### Table of quasiparticle mass enhancement and maximum instantaneous d-shell moment for crystals with the Heusler structure

The quasiparticle mass enhancement and maximum instantaneous d-shell moment given here for 11 crystals with the Heusler structure are calculated values, obtained with PBEsol+DMFT in w2dynamics. Prior to these calculations, the structures were relaxed with r2SCAN. DMFT describes the paramagnet at 600 K. The mean atomic mass is not a result of the calculations but follows from the chemical formula.

```
crystal  mean atomic mass (u)  mass enhancement  max. instantaneous moment of a d shell (μB)
TaAlNi2                  81.3               1.2                                         1.02
Al2CoNi                  42.9               1.5                                         1.34
NbAlCo2                  59.4               2.1                                         1.71
TaAlCo2                  81.4               1.9                                         1.46
HfAlNi2                  80.7               1.2                                         1.01
VMn2Ga                   57.6               3.3                                         2.61
AlGaRh2                  75.6               1.1                                         1.14
NbCo2Pt                 101.5               2.2                                         1.75
InCuPd2                  97.8               1.0                                         0.65
Al2CoIr                  76.3               1.4                                         1.35
TaCuRu2                 111.7               1.1                                         1.49
```

A larger maximum instantaneous d-shell moment is in general accompanied by a larger quasiparticle mass enhancement. One departure is seen for TaCuRu2, whose maximum instantaneous d-shell moment of 1.49 μB is larger than the 1.34 μB of Al2CoNi, while its quasiparticle mass enhancement of 1.1 is smaller than the 1.5 of Al2CoNi.